The volume per atom and net spin moment per atom of 11 crystals that contain lithium were computed with VASP 6.6.1, using PBE, and are shown in the following table.

```
crystal	structure	volume per atom (Å³)	net moment per atom (μB)
Li4Co3Ge	R32	13.22	0.37
LiZnAl4Fe2Ni4	Pm	11.90	0.09
K2LiFeP2	Ibam	22.16	0.00
Cs2LiVP2	Ibam	36.76	0.17
Li3Ni2Ge3	Pn-3m	12.88	0.00
Li2DyIn	Heusler	21.18	1.20
Li2MnF6	P-31c	10.84	0.33
LiNi6AsP3	P-6m2	12.22	0.00
Li8CoO6	P6_3cm	9.57	0.33
LiFe6Si4	R-3m	11.90	0.00
Li2Co12As7	P-6	12.78	0.08
```

In this table, the volume per atom and the net spin moment per atom show no clear relation.

PBE usually gives volumes slightly larger than measured, and so densities slightly too low.